This table reports calculated density, c-axis Drude plasma energy, mean nearest-neighbour distance and density of states near the Fermi level for 9 crystals of two elements. The calculations used vdW-DF-cx in SIESTA 5.4.2.

| crystal | structure | density (g/cm³) | c-axis Drude plasma energy (eV) | mean nearest-neighbour distance (Å) | DOS within 0.2 eV of the Fermi level (states/eV per atom) |
|---|---|---|---|---|---|
| LaI2 | I4/mmm | 6.31 | 0.9 | 3.3534 | 0.4 |
| PtTe2 | CdI2 type | 9.90 | 4.4 | 2.7321 | 0.4 |
| PdTe2 | CdI2 type | 8.06 | 5.4 | 2.7379 | 0.5 |
| SbI2 | I4/mmm | 6.50 | 3.0 | 3.3260 | 0.6 |
| BiI2 | I4/mmm | 7.73 | 3.0 | 3.3768 | 0.6 |
| NbIr | P4/mmm | 15.11 | 7.8 | 2.7891 | 0.8 |
| NbS2 | R3m | 4.63 | 1.8 | 2.4747 | 0.9 |
| TiAl | P4/mmm | 3.87 | 4.5 | 2.8077 | 0.9 |
| CuIr | P4/mmm | 16.24 | 6.1 | 2.6393 | 1.5 |

The c-axis Drude plasma energy ranges from 0.9 eV for LaI2 to 7.8 eV for NbIr. A higher c-axis Drude plasma energy generally goes with a higher density in this set. TiAl and SbI2 run counter to this trend. The c-axis Drude plasma energy is 4.5 eV for TiAl and 3.0 eV for SbI2, whereas the density is 3.87 g/cm³ and 6.50 g/cm³, so that the density of TiAl is lower despite its higher c-axis Drude plasma energy. Averaged over the 3 crystals that contain iodine, the c-axis Drude plasma energy is 2.3 eV. For the remaining crystals, the mean is 5.0 eV.